Calculated change in volume per atom and distance to the site's neighbours for point defects in crystals that contain nitrogen

Here we list change in volume per atom and distance to the site's neighbours for 17 point defects in crystals that contain nitrogen. The calculations used PET-MAD-S 1.6 and were run in UPET.

| crystal | crystal structure | defect | change in volume (%) | mean distance to neighbours (Å) |
|---|---|---|---|---|
| B3PN2 | Cm | Ge-doped, cell of 36 atoms | 4.901 | 1.805 |
| Zr3CN2 | P-3m1 | Cl-doped, cell of 24 atoms | 3.486 | 2.533 |
| TiMoN2 | P-3m1 | P-doped, cell of 36 atoms | 3.110 | 2.322 |
| ZrN | rock salt | 12.5% B | 2.442 | 2.311 |
| HfTiVN3 | P-3m1 | 25% Zr | 2.168 | 2.259 |
| WMoN2 | P3m1 | F-doped, cell of 32 atoms | 1.652 | 2.377 |
| ZrTiN2 | R-3m | Nb-doped, cell of 28 atoms | 0.814 | 2.220 |
| HfTi2CN2 | I4/mmm | B-doped, cell of 30 atoms | 0.761 | 2.192 |
| HfNbCN | R3m | 14.3% Zr | 0.295 | 2.287 |
| HfTi2N3 | P-3m1 | 16.7% O | 0.291 | 2.274 |
| NbN | WC type | Ag-doped, cell of 54 atoms | 0.264 | 2.379 |
| HfTiCN | R3m | 14.3% O | 0.248 | 2.302 |
| Ta3Nb5N8 | P3m1 | 12.5% O | 0.108 | 2.279 |
| TiMoN | P3m1 | O-doped, cell of 27 atoms | -0.090 | 2.147 |
| Ga3In2N5 | R3m | 6.67% O | -0.396 | 2.115 |
| Zr2AlN | P6_3/mmc | 25% Ge | -0.453 | 3.039 |
| Ga2PN | P3m1 | C-doped, cell of 36 atoms | -3.027 | 1.967 |

Knowing the change in volume per atom of a crystal here does not help predict its distance to the site's neighbours. The largest change in volume per atom belongs to Ge-doped B3PN2 (4.901 %). The smallest change in volume per atom belongs to C-doped Ga2PN (-3.027 %).